For 13 crystals of two elements, the density, mean nearest-neighbour distance and formation energy were calculated with MS2, using VASP 6.6.1, and the results are collected in the following table. The mean atomic mass follows from the formula and is therefore not a calculated result.

```
crystal   structure  density (g/cm³)  mean nearest-neighbour distance (Å)  mean atomic mass (u)  formation energy (eV/atom)
LaAl6         Pm-3m             2.28                                2.678                 42.97                        0.48
SiSn3         P-4m2             5.19                                2.679                 96.05                        0.14
CdBi2        I4_122             8.86                                2.944                176.79                        0.11
Ta3Pd         Pm-3n            15.93                                2.643                162.32                       -0.17
GeS       rock salt             4.46                                2.691                 52.34                       -0.18
MoAs         I4_1md             8.91                                2.536                 85.44                       -0.26
Ti3Sn    Cu3Au type             6.17                                2.923                 65.58                       -0.34
Ta3Pt         Pm-3n            18.16                                2.641                184.48                       -0.43
LaB6          Pm-3m             4.79                                1.850                 29.11                       -0.57
NbAs         I4_1md             8.02                                2.613                 83.91                       -0.76
TaO       rock salt            14.79                                2.228                 98.47                       -0.95
YN        rock salt             5.87                                2.442                 51.46                       -1.86
ZrN       rock salt             7.30                                2.287                 52.62                       -1.88
```

On the whole, the crystals with the higher mean atomic mass are also those with the higher density. Compare SiSn3 with ZrN. The mean atomic mass is higher for SiSn3 (96.05 u, against 52.62 u), while the density of SiSn3 is lower (5.19 g/cm³, against 7.30 g/cm³). The lower density of SiSn3 despite its heavier atoms is explained by its larger volume per atom, 30.76 Å³ compared with 11.97 Å³ for ZrN. Another case that does not follow the tendency concerns CdBi2 and TaO. CdBi2 has the higher mean atomic mass of the two (176.79 u compared with 98.47 u), whereas its density is lower, at 8.86 g/cm³ compared with 14.79 g/cm³ for TaO. That CdBi2 is less dense than TaO, even with heavier atoms, follows from the greater room its atoms take up: the volume per atom is 33.14 Å³ for CdBi2 and 11.06 Å³ for TaO. Ta3Pt shows the highest density in the table (18.16 g/cm³), while the lowest belongs to LaAl6 (2.28 g/cm³). The 3 crystals that contain tantalum have a mean density of 16.29 g/cm³, while the others have one of 6.18 g/cm³.